Point defects in crystals that contain gallium: outward shift of the neighbours, maximum shift of a host atom and defect formation energy

Below are 11 point defects in crystals that contain gallium with their outward shift of the neighbours, maximum shift of a host atom and defect formation energy. The values come from PET-OMAD-S+D3(BJ) calculations in UPET 0.3.1.

```
crystal,crystal structure,defect,mean outward shift of neighbours (Å),max. shift of a host atom (Å),defect formation energy (eV)
AlGa2As3,Cm,"Al vacancy (site 1 of 2), cell of 23 atoms",-0.239,0.37,3.423
YSc4GaN6,P2/m,"N vacancy (site 1 of 4), cell of 23 atoms",0.035,0.21,3.026
AlGa2AsP2,P3m1,"As vacancy, cell of 23 atoms",-0.249,0.28,2.961
GaSe,R3m,"Se vacancy (site 1 of 2), −1.5% biaxial strain in the (0001) plane, cell of 27 atoms",-0.384,0.43,2.668
GaCuSe2,I-42d,"Se vacancy, cell of 31 atoms",-0.020,0.62,2.632
Al3Ga2Sb5,R3m,"Al vacancy (site 1 of 3), cell of 29 atoms",-0.402,0.64,2.199
GaSb,wurtzite,"Ga-on-Sb antisite, cell of 36 atoms",-0.187,0.20,1.333
Ga4Te3S,P3m1,"Te-on-S antisite, −2% biaxial strain in the (0001) plane, cell of 32 atoms",0.149,0.15,0.575
GaB3SbAs3,Pmm2,"B vacancy (site 2 of 3), cell of 31 atoms",-0.118,0.17,0.551
AlGaInSb3,P3m1,"Al-on-Ga antisite, cell of 24 atoms",0.009,0.01,0.058
GaInS2,P-3m1,"Ga-on-In antisite, +0.75% biaxial strain in the (0001) plane, cell of 32 atoms",-0.150,0.17,-0.289
```

The outward shift of the neighbours ranges from −0.402 Å for the Al vacancy in Al3Ga2Sb5 to 0.149 Å for the Te-on-S antisite in Ga4Te3S. On the whole, the outward shift of the neighbours is smaller where the maximum shift of a host atom is larger. The tendency does not hold for the Se vacancy in GaCuSe2 and the As vacancy in AlGa2AsP2. Although the Se vacancy in GaCuSe2 has the larger maximum shift of a host atom of the two (0.62 Å, 0.28 Å), its outward shift of the neighbours of −0.020 Å is larger than the −0.249 Å of the As vacancy in AlGa2AsP2.

Energies are given for neutral defects, taking the pure elements as the source and sink of atoms.